Calculations with PBE in Quantum ESPRESSO 7.5 give the band gap, effective electron mass and density for the 13 crystals of four elements in the table below.

| crystal | band gap (eV) | electron mass (mₑ) | density (g/cm³) |
|---|---|---|---|
| AlAuMo2O8 (P2) | 0.507 | 1.94 | 6.58 |
| ScBBi2O6 (R3) | 2.994 | 1.14 | 6.57 |
| Sc2TaNbO8 (P2) | 3.661 | 2.04 | 5.74 |
| NbSi2BiO8 (I-4m2) | 1.122 | 1.41 | 5.67 |
| K2TaNbO6 (R3m) | 2.301 | 0.62 | 5.63 |
| AlAgMo2O8 (P2) | 1.042 | 3.56 | 5.50 |
| NaBiI2F2 (P4mm) | 1.473 | 0.32 | 5.34 |
| Y2Sc2Al3N7 (R-3m) | 0.381 | 0.31 | 4.76 |
| Mg3Zn2CdTe6 (P3m1) | 1.063 | 0.11 | 4.52 |
| MgScGaO4 (R3m) | 3.140 | 0.42 | 4.16 |
| AlGa4P4N (Cm) | 0.442 | 0.11 | 3.93 |
| AlB2PN2 (P3m1) | 0.780 | 0.41 | 3.11 |
| Na2Li2SeS3 (P3m1) | 0.859 | 0.42 | 2.38 |

There is a tendency for the density and the effective electron mass to rise together: crystals with a higher density usually have a larger effective electron mass. ScBBi2O6 and AlAgMo2O8 go against this. Although ScBBi2O6 has the higher density of the two (6.57 g/cm³ and 5.50 g/cm³), its effective electron mass of 1.14 mₑ is smaller than the 3.56 mₑ of AlAgMo2O8. The same kind of exception appears with Mg3Zn2CdTe6 and Na2Li2SeS3. Here Mg3Zn2CdTe6 is the one with the higher density, 4.52 g/cm³ as opposed to 2.38 g/cm³, yet the effective electron mass of Mg3Zn2CdTe6, 0.11 mₑ, is smaller than the 0.42 mₑ found for Na2Li2SeS3. If we take the 7 crystals that contain oxygen, their effective electron mass averages 1.59 mₑ. For the rest of the table the average is 0.28 mₑ. Although Sc2TaNbO8 and K2TaNbO6 are nearly equal in density, at 5.74 g/cm³ and 5.63 g/cm³, they differ clearly in effective electron mass, at 2.04 mₑ and 0.62 mₑ.

Keep in mind that PBE tends to give band gaps below those found in measurements. Densities from PBE are usually slightly too low, because the volumes come out slightly larger than measured. These calculations say nothing about whether each crystal can be made. Several are known only on paper.